# Table of mean nearest-neighbour distance and lattice parameter c: crystals of the WC type

Listed here are the mean nearest-neighbour distance and lattice parameter c of 7 crystals of the WC type, as obtained from SevenNet-0 calculations run in SevenNet.

| crystal | mean nearest-neighbour distance (Å) | c (Å) |
|---|---|---|
| RuMo | 2.74 | 4.441 |
| CoAg | 2.71 | 4.586 |
| CuRu | 2.63 | 4.245 |
| TaP | 2.54 | 3.343 |
| BeAl | 2.50 | 3.867 |
| NbC | 2.29 | 2.833 |
| WC | 2.21 | 2.849 |

Crystals with a larger lattice parameter c mostly have a larger mean nearest-neighbour distance as well. One exception is CoAg. Its lattice parameter c is larger than that of RuMo (4.586 Å against 4.441 Å), and still its mean nearest-neighbour distance, at 2.71 Å, is smaller than that of RuMo, at 2.74 Å. The largest lattice parameter c in the table belongs to CoAg, at 4.586 Å. The smallest belongs to NbC, at 2.833 Å.